For this report, the Fermi velocity, lattice parameter a and density of states near the Fermi level of 10 crystals of the CdI2 type were calculated with PBEsol using the unnamed code, and the results are collected in the following table.

| crystal | mean Fermi velocity (×10⁵ m/s) | a (Å) | DOS within 0.2 eV of the Fermi level (states/eV per atom) |
|---|---|---|---|
| Pd2Rh | 3.0 | 2.72 | 1.9 |
| Zr2S | 3.3 | 3.52 | 0.5 |
| Nb2B | 3.9 | 3.16 | 0.7 |
| V2B | 3.1 | 2.91 | 0.8 |
| RuMo2 | 4.0 | 4.34 | 1.3 |
| Al2Ru | 5.2 | 2.86 | 0.6 |
| Cu2Ir | 4.2 | 2.63 | 0.7 |
| Hf2C | 3.3 | 3.25 | 0.7 |
| Ta2B | 4.0 | 3.14 | 0.7 |
| Ti2O | 3.6 | 2.95 | 0.4 |

The lattice parameter a ranges from 2.63 Å for Cu2Ir, which has the smallest lattice parameter a, up to 4.34 Å for RuMo2, which has the largest lattice parameter a. There is no clear link between the density of states near the Fermi level and the lattice parameter a in the data collected here.